The density, band gap and formation energy below were calculated for 13 crystals that contain selenium with PW91, using VASP.

\begin{tabular}{lrrrr}
\hline
crystal & structure & density (g/cm³) & band gap (eV) & formation energy (eV/atom) \\
\hline
HfRuSe4 & P4/mmm & 7.835 & 0.0 & -0.479 \\
Cd2SnPb2Se5 & R3m & 7.115 & 0.4 & -0.518 \\
GePbSe2 & P4/mmm & 6.796 & 0.0 & -0.341 \\
HfSnSe4 & P-4m2 & 6.613 & 0.0 & -0.625 \\
GaAuSe2 & P3m1 & 6.586 & 0.0 & -0.239 \\
MnHgSe2 & R3m & 6.123 & 0.0 & -0.256 \\
Zn4SnTe4Se & P4mm & 5.606 & 0.0 & -0.035 \\
YHSe & P-6m2 & 5.600 & 1.6 & -1.482 \\
MgZnSe2 & R-3m & 5.095 & 0.3 & -0.826 \\
Zn3TeSeS & P3m1 & 4.946 & 0.3 & -0.624 \\
MnZnSe2 & R3m & 4.684 & 0.2 & -0.512 \\
Mg2Zn4Se5S & P3m1 & 4.243 & 1.5 & -0.909 \\
Mg2SeS & Ima2 & 2.665 & 2.7 & -1.373 \\
\hline
\end{tabular}

Crystals with a larger band gap mostly have a lower formation energy. Compare MnZnSe2 with HfSnSe4. With 0.2 eV, MnZnSe2 has the larger band gap (against 0.0 eV), yet its formation energy of -0.512 eV/atom is higher than the -0.625 eV/atom of HfSnSe4. For the 3 crystals that contain magnesium, the mean formation energy comes to -1.036 eV/atom. The remaining crystals give -0.511 eV/atom.

Such calculations say nothing about whether every one of these crystals can be made, and some have been described only on paper.